The band gaps given here for 9 crystals of space group P6_3/mmc were calculated, with PBEsol as the method and Elk 10.4.9 as the code. Before these calculations, the structures had been relaxed with r2SCAN. The column with the mean atomic mass needs no calculation, since the formula fixes it.

```
crystal  band gap (eV)  mean atomic mass (u)
NaBeP              1.4                  21.0
Si                 0.3                  28.1
NaBeAs             1.3                  35.6
NaBeSb             0.9                  51.3
NaBeBi             0.7                  80.3
Pd                 0.0                 106.4
Ir2Si              0.0                 137.5
Pt2Si              0.0                 139.4
LuOs2              0.0                 185.1
```

- In most cases, the crystal with the higher mean atomic mass has the smaller band gap.
- An example that does not fit is NaBeSb, whose mean atomic mass (51.3 u) is higher than that of Si (28.1 u), although its band gap (0.9 eV) is larger than that of Si (0.3 eV).
- The series NaBeP 1.4 eV, NaBeAs 1.3 eV, NaBeSb 0.9 eV, NaBeBi 0.7 eV replaces one element by the next heavier member of its group, and the band gap drops each time.

Keep in mind that PBEsol usually gives band gaps that are smaller than measured.